A table of minimum direct gap, mean nearest-neighbour distance and formation energy for crystals that contain niobium

Here we look at 7 crystals that contain niobium. Their minimum direct gap, mean nearest-neighbour distance and formation energy, as listed below, are results of calculations with LDA, performed in SIESTA.

| crystal | minimum direct gap (eV) | mean nearest-neighbour distance (Å) | formation energy (eV/atom) |
|---|---|---|---|
| Nb2O5 (I4/mmm) | 0.845 | 1.8971 | -2.8209 |
| Sr2NbInO6 (Fm-3m) | 3.703 | 2.1513 | -3.0192 |
| Li2TaNbO6 (R-3) | 2.953 | 1.9552 | -3.1401 |
| YNbO4 (C2/m) | 3.805 | 1.9605 | -3.5068 |
| NbAlO4 (C2/m) | 3.701 | 1.8501 | -3.2300 |
| Nb2SbAsO8 (P1) | 1.851 | 1.9197 | -2.3635 |
| Cs2TaNbO6 (P4/mmm) | 1.231 | 2.1972 | -2.8898 |

If we compare minimum direct gap and mean nearest-neighbour distance, no consistent pattern emerges in this set.